Crystals that contain chromium: calculated formation energy and volume per atom

Calculations with PBE+U in VASP give the formation energy and volume per atom listed below for 10 crystals that contain chromium. The mean atomic mass is not a result of the calculations, but follows directly from the formula.

| crystal | mean atomic mass (u) | formation energy (eV/atom) | volume per atom (Å³) |
|---|---|---|---|
| RbCrTe2O8 (P321) | 43 | −1.593 | 19.4 |
| CsK2Cr2F9 (P-62c) | 35 | −3.077 | 17.5 |
| CrFe2MoO8 (C2/m) | 32 | −1.809 | 13.7 |
| ZrCr2O5 (Cmcm) | 34 | −2.882 | 12.5 |
| Cr3Cu2SbO8 (R-3m) | 38 | −1.836 | 11.5 |
| DyCrO3 (Pnma) | 52 | −3.228 | 11.4 |
| CrFe4NiO8 (Imm2) | 33 | −1.625 | 11.2 |
| Cr2FePtO6 (Cmmm) | 45 | −1.752 | 11.1 |
| Na4Mn3Cr3O12 (F222) | 27 | −1.903 | 10.8 |
| Li3V2CrO6 (C2/m) | 23 | −2.470 | 9.3 |

The formation energy is highest for RbCrTe2O8, at −1.593 eV/atom, and lowest for DyCrO3, at −3.228 eV/atom. Within this table, the formation energy and the volume per atom appear to be unrelated. For the 3 crystals that contain iron, the formation energy averages −1.729 eV/atom. The other crystals average −2.427 eV/atom.

Calculations of this sort leave open whether all these crystals can be made. Some of them have so far existed only on paper.